Table of volume per atom and bulk modulus for crystals of space group P-3m1

Below are the volume per atom and bulk modulus of 7 crystals of space group P-3m1. All values were calculated with optB88-vdW, using CP2K 2026.2.

```
crystal   volume per atom (Å³)  bulk modulus (GPa)
Y2Ge2Te5                 32.15                32.2
SrCa2As2                 30.50                39.3
Ca3Tl2Cd                 28.90                33.4
HfSnSe4                  26.49                33.2
HfSnS4                   22.95                38.7
PtSnS4                   21.24                44.4
HfTiS4                   20.84                42.4
```

In the table, PtSnS4 has the highest bulk modulus, at 44.4 GPa, and Y2Ge2Te5 has the lowest bulk modulus, at 32.2 GPa. The volume per atom tends to fall as the bulk modulus rises.

An exception: SrCa2As2, with a higher bulk modulus than HfSnSe4 (39.3 GPa against 33.2 GPa), has a volume per atom of 30.50 Å³, which is larger than the 26.49 Å³ of HfSnSe4. For the 3 crystals that contain sulfur, the bulk modulus averages 41.8 GPa, compared with 34.5 GPa for all others.